Table of density of states near the Fermi level and work function: films with (001) faces

The following table gives density of states near the Fermi level and work function for 6 films with (001) faces. These are calculated values, obtained with Quantum ESPRESSO at the revPBE level. All structures were first relaxed at the PBEsol level.

| crystal | crystal structure | film | DOS within 0.2 eV of the Fermi level (states/eV per atom) | work function (eV) |
|---|---|---|---|---|
| Y(001) | fcc | 9.9 Å | 2.02 | 2.7 |
| Ni(001) | fcc | 5.2 Å | 1.61 | 4.8 |
| ReMo2(001) | Fmmm | 19.9 Å | 1.00 | 4.6 |
| Au5Pd3Pt2(001) | – | 12 Å, Pt at the surface | 0.84 | 5.4 |
| VC(001) | rock salt | 18.5 Å | 0.54 | 4.1 |
| TiSi2(001) | Cmcm | 8.9 Å | 0.34 | 4.4 |

For this set of crystals, knowing the density of states near the Fermi level gives little guide to the work function. Of the crystals listed, Y(001) has the highest density of states near the Fermi level (2.02 states/eV per atom) and TiSi2(001) the lowest (0.34 states/eV per atom).